The distance to the site's neighbours, substitution energy and density of states near the Fermi level of 8 point defects in crystals that contain germanium, calculated at the r2SCAN+rVV10 level with the unnamed plane-wave code, are listed in the table.

```
crystal     crystal structure                      defect  mean distance to neighbours (Å)  substitution energy (eV)  DOS within 0.4 eV of the Fermi level (states/eV per atom)
Ge2Sb2Te5               P-3m1  Sc-doped, cell of 36 atoms                            2.948                      -3.2                                                        0.2
Pt2Ge                   P-62m  Ni-doped, cell of 27 atoms                            2.760                       0.3                                                        0.2
InGe2SbTe5               P3m1  Bi-doped, cell of 36 atoms                            3.102                       0.7                                                        0.3
Y3Ge5                   P-62c  Lu-doped, cell of 32 atoms                            3.075                       0.4                                                        0.3
Ni2Ge                P6_3/mmc  Pt-doped, cell of 36 atoms                            2.649                       0.1                                                        0.5
SrNi2Ge              P6_3/mmc  Ag-doped, cell of 32 atoms                            2.597                       0.7                                                        0.6
CaNiGe                 P4/nmm  Ga-doped, cell of 24 atoms                            2.421                       0.4                                                        0.7
Fe3Ge                   Fm-3m  Co-doped, cell of 32 atoms                            2.461                      -0.4                                                        0.7
```

In most cases, the distance to the site's neighbours is smaller where the density of states near the Fermi level is higher. This tendency is not followed by Bi-doped InGe2SbTe5 and Sc-doped Ge2Sb2Te5. Although the density of states near the Fermi level of Bi-doped InGe2SbTe5 is higher (0.3 states/eV per atom against 0.2 states/eV per atom), its distance to the site's neighbours of 3.102 Å is larger than the 2.948 Å of Sc-doped Ge2Sb2Te5. A further exception was found for Lu-doped Y3Ge5 and Ni-doped Pt2Ge. The higher density of states near the Fermi level was obtained for Lu-doped Y3Ge5 (0.3 states/eV per atom against 0.2 states/eV per atom), yet its distance to the site's neighbours (3.075 Å) is larger than that of Ni-doped Pt2Ge (2.760 Å). A mean distance to the site's neighbours of 2.556 Å is found for the 3 crystals that contain nickel, and of 2.869 Å for the others. The largest distance to the site's neighbours is found for Bi-doped InGe2SbTe5 (3.102 Å), the smallest for Ga-doped CaNiGe (2.421 Å).